# Data for crystals that contain silver: Young's modulus and formation energy

I used MACE with MACE-MPA-0 to calculate the Young's modulus and formation energy of 15 crystals that contain silver. The table collects the results.

```
crystal              Young's modulus (GPa)  formation energy (eV/atom)
CsRbAgAsCl6 (F-43m)                   21.2                       −1.31
AgAuSb3 (C2)                          33.9                        0.05
La2TlCdAg4 (P4/mmm)                   36.7                       −0.29
LiAg (CsCl type)                      40.8                       −0.23
HfAg2PbO4 (P-3m1)                     47.9                       −1.45
Na7AgB4O10 (P1)                       55.6                       −2.09
In2Ni2CuAg (Amm2)                     71.6                        0.01
Cu2AgPd3Sn2 (Pm)                      78.7                       −0.26
Al2CuAg (R3m)                         81.8                       −0.02
Ni2AgSn (Pmm2)                        89.9                        0.01
La2Al4Ag3Au3 (Amm2)                  107.2                       −0.52
CeCuAgGe2 (I-4m2)                    108.4                       −0.41
AlGaAg2O4 (R-3m)                     161.6                       −1.73
LiTa2AgO6 (R32)                      206.7                       −2.49
AgRu3 (P4/mmm)                       226.9                        0.36
```

There is no clear tendency linking the Young's modulus with the formation energy among these crystals. In this table the highest formation energy belongs to AgRu3, with 0.36 eV/atom, and the lowest formation energy to LiTa2AgO6, with −2.49 eV/atom. The 4 crystals that contain oxygen have a mean formation energy of −1.94 eV/atom, the others one of −0.24 eV/atom.